This table holds band gap and effective hole mass for 7 crystals of space group P4mm. The values come from LDA calculations in GPAW. Structure relaxation was done separately, with PBE+D3(BJ).

| crystal | band gap (eV) | hole mass (mₑ) |
|---|---|---|
| KNbSb2O6 | 0.666 | 5.641 |
| ZnPb3O4 | 1.512 | 2.051 |
| MgSn3O4 | 1.004 | 1.166 |
| LiNbSb2O6 | 0.513 | 1.021 |
| ZnSnO2 | 1.405 | 0.993 |
| CdSn3O4 | 0.366 | 0.907 |
| LuScI2O2 | 1.963 | 0.623 |

Effective hole mass and band gap show no clear relation in this table. The band gap ranges from 0.366 eV for CdSn3O4 to 1.963 eV for LuScI2O2.